**Table of band gaps for crystals of space group P6_3mc**

We calculated the band gaps of 10 crystals of space group P6_3mc with PBEsol. The calculations were run in Quantum ESPRESSO, and the results are collected in the table below. The mean atomic mass is not a result of the calculations. It follows directly from the chemical formula.

```
crystal  mean atomic mass (u)  band gap (eV)
Al3InN4                  31.5            2.6
TiSi2C3                  23.3            1.1
TaMnFe4                  76.5            0.0
TiCrAlC                  34.7            0.0
K6ZnS4                   38.9            2.0
SrReO3                   64.4            0.0
NbMnFe4                  61.9            0.0
ZrSi2C3                  30.6            0.6
HfNbP2                   83.3            0.0
HfSi2C3                  45.1            0.9
```

As a rule, crystals with a higher mean atomic mass have a smaller band gap, though the tendency is not strict. Compare K6ZnS4 with ZrSi2C3: the mean atomic mass of K6ZnS4 is higher (38.9 u against 30.6 u), while its band gap is larger (2.0 eV against 0.6 eV). This runs against the tendency. Consider TiSi2C3 1.1 eV, ZrSi2C3 0.6 eV, HfSi2C3 0.9 eV. One element moves down its group while the rest stay the same, yet the band gap goes up at some steps and down at others.